The table lists the elastic constant C44 and longitudinal speed of sound of 14 crystals of two elements, calculated with SevenNet-0 in SevenNet.

```
crystal               C44 (GPa)  longitudinal speed of sound (km/s)
FePd3 (Cu3Au type)        75.32                                4.61
FeCo3 (Cu3Au type)        89.27                                5.52
Ir3Ge (I4/mcm)            53.64                                4.33
Si5Sn3 (R3)               11.76                                3.78
ScN (zinc blende)         72.46                                8.05
Cu2Ge (antifluorite)      21.36                                4.02
Cu4Ag5 (I4/mmm)           34.88                                3.77
Zr3Ga (Cu3Au type)        15.13                                4.19
NiRu2 (P-3m1)             16.95                                5.51
MoB2 (P6_3/mmc)           96.51                                8.15
NaBi (P4/mmm)              4.73                                2.24
SnO2 (P3_221)              8.73                                2.52
ZrGe (rock salt)          12.45                                4.74
SiC (P3m1)               106.59                               10.78
```

The longitudinal speed of sound and the elastic constant C44 tend to increase together: crystals with a higher longitudinal speed of sound mostly have a higher elastic constant C44. The trend is broken by ZrGe and Cu4Ag5. With 4.74 km/s, ZrGe has a higher longitudinal speed of sound than Cu4Ag5 with 3.77 km/s, but the elastic constant C44 of ZrGe (12.45 GPa) is lower than that of Cu4Ag5 (34.88 GPa). NiRu2 and Ir3Ge also deviate from the trend: NiRu2 has the higher longitudinal speed of sound (5.51 km/s against 4.33 km/s), but its elastic constant C44 is lower (16.95 GPa against 53.64 GPa).